### Films with (100) faces, work function and density of states near the Fermi level

Table of work function and density of states near the Fermi level, calculated with LDA in VASP 6.6.1, covering 10 films with (100) faces. The crystal structures used here come from relaxations done with r2SCAN.

```
crystal          crystal structure    film  work function (eV)  DOS within 0.2 eV of the Fermi level (states/eV per atom)
Cu2Pt(100)                  I4/mmm   6.9 Å                 5.0                                                       0.51
LaPd2Sb2(100)               P4/nmm   9.3 Å                 4.4                                                       0.57
Ti2NiPtSi2(100)             Pmn2_1   7.4 Å                 4.8                                                       0.84
GaRu3(100)                  I4/mmm   7.4 Å                 5.1                                                       1.44
YCu2Si2(100)                I4/mmm   7.9 Å                 4.4                                                       0.47
Ti2NiIrSi2(100)             Pmn2_1   5.6 Å                 4.8                                                       1.08
Nb2Mo3(100)                   C2/m  19.4 Å                 4.3                                                       0.65
Lu2Pd2Pb(100)               P4/mbm  11.5 Å                 3.6                                                       0.52
CaNiGe(100)                 P4/nmm  12.4 Å                 3.5                                                       0.72
Cd2SeS(100)                 P4/nmm  10.0 Å                 4.9                                                       0.08
```

GaRu3(100) has the largest work function, at 5.1 eV. CaNiGe(100) has the smallest, at 3.5 eV. Between the work function and the density of states near the Fermi level there is no clear connection in this set.